Table of defect formation energy and gap between filled and empty levels: point defects in crystals that contain sulfur

The following 12 point defects in crystals that contain sulfur were calculated with PBEsol in GPAW, and the table reports their defect formation energy and gap between filled and empty levels.

```
crystal     crystal structure                                                     defect  defect formation energy (eV)  gap between filled and empty levels (eV)
NbSeS                       –                 Se-on-Nb antisite, sheet, cell of 36 atoms                          3.89                                       0.0
SnPb3S4                  Cmmm        S vacancy (next to 5 Pb and 1 Sn), cell of 31 atoms                          2.03                                       0.0
Zn7HgTe2S6               P3m1                 Zn vacancy (site 1 of 7), cell of 47 atoms                          1.91                                       0.0
ZnHgSeSO8                  Pm                           H interstitial, cell of 25 atoms                         −0.13                                       0.0
Cu2ZnSnS4               I-42m                               Sn vacancy, cell of 31 atoms                          3.51                                       0.0
Hf2Te3S3                    –    Te-on-S antisite (site 3 of 3), sheet, cell of 32 atoms                          0.89                                       0.0
Zn2GaCuS4               I-42m                        Ga-on-Cu antisite, cell of 32 atoms                          1.80                                       0.5
GaCuSeS            I2_12_12_1                          Se interstitial, cell of 33 atoms                          2.30                                       0.5
InAgS2                  I-42d                                S vacancy, cell of 31 atoms                          1.90                                       0.9
GeSeS              I2_12_12_1                         Ge-on-S antisite, cell of 36 atoms                          1.32                                       1.2
Zn2SeS                    R3m  S-on-Zn antisite (next to 1 S and 3 Se), cell of 28 atoms                          3.43                                       1.3
Cd2SeS                  P-4m2                               Se vacancy, cell of 31 atoms                          2.82                                       1.4
```

The highest defect formation energy in the table belongs to the Se-on-Nb antisite in NbSeS (3.89 eV), and the lowest to the H interstitial in ZnHgSeSO8 (−0.13 eV). The gaps between filled and empty levels and defect formation energies listed here do not follow each other in any evident way. The defects are neutral, and their energies refer to atoms exchanged with the pure elements.